We look at 12 films with (10-10) faces in this table. The ionisation energy, surface energy, band gap and electron affinity were calculated with LDA, using Quantum ESPRESSO.

```
crystal           crystal structure    film  ionisation energy (eV)  surface energy (J/m²)  band gap (eV)  electron affinity (eV)
CdSe(10-10)                wurtzite  14.8 Å                    5.78                  0.385            0.9                     4.9
InN(10-10)                 wurtzite   6.1 Å                    5.44                  1.435            0.6                     4.8
ZnS(10-10)                 wurtzite  13.0 Å                    6.08                  0.595            2.2                     3.8
AlP(10-10)                 wurtzite  10.0 Å                    5.84                  0.954            1.7                     4.1
Al2GaInO6(10-10)              P-3m1   5.4 Å                    6.57                  1.209            1.8                     4.8
GaP(10-10)                 wurtzite   9.9 Å                    5.38                  0.855            1.3                     4.1
NbSiC2(10-10)                P6_3mc   5.5 Å                    5.31                  1.888            0.0                     5.2
MgSn2Br6(10-10)               P-31m  18.2 Å                    5.96                  0.247            1.8                     4.2
GaCuO2(10-10)              P6_3/mmc  10.2 Å                    5.33                  0.965            0.9                     4.5
AlInS3(10-10)              P6_3/mmc   6.8 Å                    6.07                  0.359            0.9                     5.1
Cs2ZrF6(10-10)                P-3m1  16.1 Å                    7.64                  0.239            6.8                     0.8
InSb(10-10)                wurtzite  11.8 Å                    4.70                  0.441            0.5                     4.2
```

Cs2ZrF6(10-10) has the highest ionisation energy in the table, at 7.64 eV. InSb(10-10) has the lowest ionisation energy, at 4.70 eV. In most cases a larger band gap goes with a higher ionisation energy. AlP(10-10) and AlInS3(10-10) break the pattern. AlP(10-10) has the larger band gap, at 1.7 eV against 0.9 eV. Its ionisation energy, 5.84 eV, is lower than the 6.07 eV of AlInS3(10-10). GaP(10-10) against CdSe(10-10) breaks the tendency too. The band gap is 1.3 eV for GaP(10-10) and 0.9 eV for CdSe(10-10), so GaP(10-10) has the larger band gap. Even so, GaP(10-10) has the lower ionisation energy, with 5.38 eV against 5.78 eV.